### Crystals of space group Pmmm: band gaps

The table lists the band gaps of 11 crystals of space group Pmmm, calculated with HSE03 in VASP. Structures used here come from an earlier relaxation with PBEsol. Unlike the other columns, the mean atomic mass follows directly from each formula. Whether each of these crystals can be made is not shown by such calculations. Some exist only on paper.

```json
[
  {"crystal": "Zr2SiGeO8", "band gap (eV)": 2.8, "mean atomic mass (u)": 34.26},
  {"crystal": "Cs2SnPbIBr5", "band gap (eV)": 1.1, "mean atomic mass (u)": 111.81},
  {"crystal": "YAl2InN4", "band gap (eV)": 1.9, "mean atomic mass (u)": 39.21},
  {"crystal": "Cs2Pb2Br3Cl3", "band gap (eV)": 2.1, "mean atomic mass (u)": 102.63},
  {"crystal": "CsPbI2Br", "band gap (eV)": 2.6, "mean atomic mass (u)": 134.76},
  {"crystal": "Hf3SnO8", "band gap (eV)": 3.3, "mean atomic mass (u)": 65.18},
  {"crystal": "YScAl2N4", "band gap (eV)": 1.7, "mean atomic mass (u)": 30.48},
  {"crystal": "BaSrTiSnO6", "band gap (eV)": 4.0, "mean atomic mass (u)": 48.75},
  {"crystal": "YAl2GaN4", "band gap (eV)": 2.7, "mean atomic mass (u)": 33.58},
  {"crystal": "Zr2SiGeTe8", "band gap (eV)": 0.0, "mean atomic mass (u)": 108.66},
  {"crystal": "BaSrHfTiO6", "band gap (eV)": 3.6, "mean atomic mass (u)": 54.73}
]
```

The largest band gap in the table belongs to BaSrTiSnO6, at 4.0 eV, and the smallest to Zr2SiGeTe8, at 0.0 eV. Here the mean atomic mass shows no consistent relation to the band gap. Averaged over the 4 crystals that contain oxygen, the band gap is 3.4 eV. For the rest it is 1.7 eV.